Change in volume per atom and distance to the site's neighbours of point defects in crystals that contain tantalum from calculation

We calculated the change in volume per atom and distance to the site's neighbours of 14 point defects in crystals that contain tantalum with PBEsol, using the unnamed plane-wave code, and collect the results in the table below.

```
crystal     crystal structure                      defect  change in volume (%)  mean distance to neighbours (Å)
TaSi4C5                  Imm2                       25% P                  -2.1                             1.82
Ta2O5                    Pmmn                       25% V                  -3.3                             1.93
Ta3VO10                    Pm                       10% F                   2.1                             1.99
Ta2Nb2C3                  R3m  Mo-doped, cell of 28 atoms                  -0.7                             2.08
TaWC                     P3m1   B-doped, cell of 27 atoms                   0.5                             2.17
K3Ta2NbO9              P4/mmm   F-doped, cell of 60 atoms                   0.4                             2.18
Ta4NbC4                  I4/m   B-doped, cell of 36 atoms                   0.5                             2.23
Ta2NbC3                  Immm   B-doped, cell of 30 atoms                   0.5                             2.24
K2TaSbO6                Fm-3m  Cl-doped, cell of 40 atoms                   5.2                             2.31
TaMoN                  P4/nmm                    12.5% As                   5.2                             2.42
TaP                    I4_1md  Hf-doped, cell of 36 atoms                   0.6                             2.55
TaAlCo2               Heusler  Zr-doped, cell of 32 atoms                   0.7                             2.61
Ba3SrTa2O9             P6_3/m   S-doped, cell of 30 atoms                   1.3                             2.64
TaNbMo4P6                  Cm  Sb-doped, cell of 24 atoms                   2.9                             2.64
```

A mean distance to the site's neighbours of 2.11 Å is found for the 5 crystals that contain carbon, and one of 2.36 Å for all others. For the majority of entries, a crystal whose change in volume per atom is larger than that of another also has a larger distance to the site's neighbours. Comparing Ta3VO10 with 10% F and B-doped Ta2NbC3 shows a deviation from this behaviour, since Ta3VO10 with 10% F combines a larger change in volume per atom (2.1 % against 0.5 %) with a distance to the site's neighbours that is smaller (1.99 Å against 2.24 Å).